**Elastic constant C13, longitudinal speed of sound, maximum zone-centre phonon frequency without LO shift and density computed for a set of crystals that contain barium**

For 13 crystals that contain barium, the elastic constant C13, longitudinal speed of sound, maximum zone-centre phonon frequency without LO shift and density were calculated with rigid-ion Morse in LAMMPS 22 Jul 2025 and are given in the table.

| crystal | C13 (GPa) | longitudinal speed of sound (km/s) | max. phonon at Γ, no LO shift (cm⁻¹) | density (g/cm³) |
|---|---|---|---|---|
| BaSr2Sn3O9 (P-3m1) | 93.5 | 6.49 | 829 | 6.6 |
| BaCaZr2O6 (P4/mmm) | 72.5 | 7.71 | 923 | 5.3 |
| Ba3Zr2TiO9 (P4/mmm) | 98.8 | 7.12 | 851 | 6.1 |
| Ba3ZrSn2O9 (P-3m1) | 99.8 | 6.48 | 844 | 6.9 |
| Ba2Zr2Ge3O12 (R-3) | 95.3 | 6.12 | 875 | 6.0 |
| BaCaSn2O6 (P4/mmm) | 89.3 | 6.62 | 790 | 6.3 |
| Ba4CaO5 (I4/m) | 20.7 | 4.30 | 413 | 5.8 |
| BaCaTiO4 (I4mm) | 71.8 | 5.81 | 689 | 4.9 |
| Ba2ZrGeO6 (P4/mmm) | 115.6 | 7.02 | 897 | 6.6 |
| BaSi3GeO9 (P-6c2) | 80.0 | 7.11 | 1038 | 3.9 |
| BaSrGe2O6 (P4/mmm) | 157.9 | 7.02 | 724 | 6.7 |
| Ba2SrSn3O9 (P-3m1) | 91.1 | 6.34 | 808 | 6.9 |
| Ba3Zr2SnO9 (P4/mmm) | 88.0 | 6.85 | 835 | 6.5 |

The values of elastic constant C13 span from 157.9 GPa for BaSrGe2O6 down to 20.7 GPa for Ba4CaO5. Crystals with a higher density tend to have a higher elastic constant C13. Ba4CaO5 has a higher density than BaSi3GeO9, 5.8 g/cm³ against 3.9 g/cm³. Its elastic constant C13 is nevertheless lower, 20.7 GPa against 80.0 GPa. Crystals that contain calcium, 4 in number, have a mean elastic constant C13 of 63.6 GPa, while the rest average 102.2 GPa. A similar density does not imply a similar elastic constant C13: BaSr2Sn3O9 and BaSrGe2O6 have densities of 6.6 g/cm³ and 6.7 g/cm³ but elastic constants C13 of 93.5 GPa and 157.9 GPa.

The calculations say nothing about whether each crystal can actually be made. Several of them are hypothetical.